Listed below are 7 crystals of space group Imm2 together with their bulk modulus, shear modulus, volume per atom and density. Each value is the result of an LDA calculation performed in the unnamed plane-wave code. Calculations of this kind do not establish whether all of these crystals can be synthesised, and some of them exist only on paper.

| crystal | bulk modulus (GPa) | shear modulus (GPa) | volume per atom (Å³) | density (g/cm³) |
|---|---|---|---|---|
| Si2Ge3C | 104.08 | 73.57 | 17.11 | 4.6 |
| Ga2In3As2P3 | 72.09 | 37.47 | 23.57 | 5.1 |
| ZnCd2Te2Se | 52.58 | 18.14 | 28.83 | 6.0 |
| YSc2In2N5 | 199.07 | 119.33 | 12.06 | 6.6 |
| ZnHg2Te3 | 49.62 | 17.97 | 31.01 | 7.6 |
| TaNbN2 | 367.77 | 249.49 | 10.46 | 12.0 |
| Ta2AsP | 213.00 | 118.44 | 15.92 | 12.2 |

At the two ends of the range in volume per atom are TaNbN2, with 10.46 Å³, and ZnHg2Te3, with 31.01 Å³. The ranking by shear modulus is the exact inverse of the ranking by volume per atom for every crystal in the table.